### The formation energy, Grüneisen parameter and heat capacity at 300 K of crystals with the Heusler structure

Here we look at 9 crystals with the Heusler structure. For each one, the table gives the formation energy, Grüneisen parameter and heat capacity at 300 K, calculated with PBEsol using Quantum ESPRESSO.

```json
[
  {"crystal": "TiTaNb2", "formation energy (eV/atom)": 0.034, "Grüneisen parameter at 300 K": 1.716, "isobaric heat capacity at 300 K (J/(K·mol of atoms))": 25.5},
  {"crystal": "TiTaMo2", "formation energy (eV/atom)": -0.122, "Grüneisen parameter at 300 K": 1.721, "isobaric heat capacity at 300 K (J/(K·mol of atoms))": 24.5},
  {"crystal": "Al2NiMo", "formation energy (eV/atom)": -0.196, "Grüneisen parameter at 300 K": 1.952, "isobaric heat capacity at 300 K (J/(K·mol of atoms))": 23.4},
  {"crystal": "Al2NiCu", "formation energy (eV/atom)": -0.447, "Grüneisen parameter at 300 K": 2.093, "isobaric heat capacity at 300 K (J/(K·mol of atoms))": 23.3},
  {"crystal": "LiGa2Ir", "formation energy (eV/atom)": -0.507, "Grüneisen parameter at 300 K": 1.913, "isobaric heat capacity at 300 K (J/(K·mol of atoms))": 23.5},
  {"crystal": "TaGaRu2", "formation energy (eV/atom)": -0.565, "Grüneisen parameter at 300 K": 1.880, "isobaric heat capacity at 300 K (J/(K·mol of atoms))": 23.6},
  {"crystal": "ScInAu2", "formation energy (eV/atom)": -0.667, "Grüneisen parameter at 300 K": 2.483, "isobaric heat capacity at 300 K (J/(K·mol of atoms))": 25.3},
  {"crystal": "LiPd2Sn", "formation energy (eV/atom)": -0.669, "Grüneisen parameter at 300 K": 2.056, "isobaric heat capacity at 300 K (J/(K·mol of atoms))": 23.9},
  {"crystal": "TiAlPd2", "formation energy (eV/atom)": -0.776, "Grüneisen parameter at 300 K": 2.370, "isobaric heat capacity at 300 K (J/(K·mol of atoms))": 24.6}
]
```

The Grüneisen parameter and the formation energy tend to move in opposite directions: where the Grüneisen parameter is larger, the formation energy is mostly lower. Here is one case that does not fit: the Grüneisen parameter is 1.952 for Al2NiMo and 1.880 for TaGaRu2, while the formation energy is -0.196 eV/atom for Al2NiMo and -0.565 eV/atom for TaGaRu2, so Al2NiMo has the higher formation energy of the two. The formation energy runs from -0.776 eV/atom for TiAlPd2 up to 0.034 eV/atom for TiTaNb2.